Results for films that contain tellurium: minimum direct gap and electron affinity

Here we turn to 15 films that contain tellurium. Their minimum direct gap and electron affinity, as listed in the table, come from calculations with LDA performed in CP2K 2026.2. Geometries were taken from an earlier relaxation with PBE.

| crystal | crystal structure | film | minimum direct gap (eV) | electron affinity (eV) |
|---|---|---|---|---|
| MgTe(10-10) | wurtzite | 4.0 Å | 2.76 | 3.36 |
| Zn3Cd2TeSe4(100) | Imm2 | 4.2 Å | 1.97 | 3.75 |
| Cd3TeSeS(010) | Cm | 6.6 Å | 1.46 | 4.29 |
| CdSnTe3(11-20) | R3m | 4.4 Å | 1.13 | 4.23 |
| ZnCd2Hg2Te5(11-20) | R3m | 9.3 Å | 1.06 | 4.28 |
| Ge5Te3SeS(010) | Cm | 4.1 Å | 1.02 | 4.15 |
| Zn2Hg2TeSe2S(11-20) | R3m | 8.6 Å | 1.01 | 4.62 |
| CdSn2Te2Se(010) | P2_1/m | 8.8 Å | 0.97 | 4.39 |
| BiSbTe2S(010) | C2/m | 8.4 Å | 0.92 | 4.29 |
| Ge5Te4S(010) | Cm | 8.3 Å | 0.91 | 4.20 |
| GaInTeSe(100) | C2 | 12.7 Å | 0.89 | 4.49 |
| Sn2TeSe(11-20) | R-3m | 8.8 Å | 0.74 | 4.24 |
| Sc2GeTe3Se(100) | Imm2 | 8.7 Å | 0.58 | 4.52 |
| Ge2Sb2Te5(010) | Cm | 12.2 Å | 0.56 | 4.36 |
| Bi4AsTe4I(010) | C2/m | 8.7 Å | 0.41 | 4.83 |

The electron affinity ranges from 3.36 eV for MgTe(10-10) to 4.83 eV for Bi4AsTe4I(010). Broadly speaking, minimum direct gap and electron affinity move in opposite directions: the crystals whose minimum direct gap is larger mostly show a smaller electron affinity. The tendency is not without exceptions. Thus Zn2Hg2TeSe2S(11-20) has a larger minimum direct gap than Sn2TeSe(11-20) (1.01 eV against 0.74 eV), yet its electron affinity is larger: 4.62 eV compared with 4.24 eV.